## Substitution energy, distance to the site's neighbours and change in volume per atom of point defects in crystals that contain silicon from calculation

Listed below are 13 point defects in crystals that contain silicon with their substitution energy, distance to the site's neighbours and change in volume per atom, all calculated with LDA in GPAW.

```
crystal,crystal structure,defect,substitution energy (eV),mean distance to neighbours (Å),change in volume (%)
Si3Ge,P3m1,"Ga-doped, cell of 36 atoms",0.4,2.392,0.34
SiGe,Cm,"B-doped, cell of 36 atoms",0.7,2.079,-2.48
SiGe9,R3m,"Ga-doped, cell of 30 atoms",0.1,2.414,0.02
NiSi2,fluorite,"Mn-doped, cell of 24 atoms",-0.2,2.272,-1.07
WSi2,I4/mmm,"Al-doped, cell of 27 atoms",0.2,2.621,0.55
SiGe7,R3,"B-doped, cell of 32 atoms",0.6,2.109,-2.78
Hf3Si3P8,Imm2,"Zr-doped, cell of 28 atoms",-0.1,2.599,0.29
Si3As4,P-43m,"S-doped, cell of 28 atoms",-0.2,2.297,-1.13
SiGe3,C2/m,"In-doped, +1% biaxial strain in the (11-20) plane, cell of 32 atoms",0.5,2.530,0.45
Si7Ge,R3m,"Ga-doped, +1% biaxial strain in the (0001) plane, cell of 32 atoms",0.6,2.392,0.48
Y2Ti2SiGe,P4mm,"Ga-doped, cell of 24 atoms",1.1,2.846,0.26
Zr3Si5C8,P-4,"Al-doped, cell of 32 atoms",0.2,2.057,-4.94
WMoSi3Ge,P4mm,"Nb-doped, cell of 24 atoms",0.0,2.623,0.97
```

Of the entries, 8 contain germanium. Their mean substitution energy is 0.5 eV, against 0.0 eV for the remainder. Comparing substitution energy with change in volume per atom across the entries reveals no clear pattern. Energies refer to neutral defects and to atoms exchanged with the pure elements.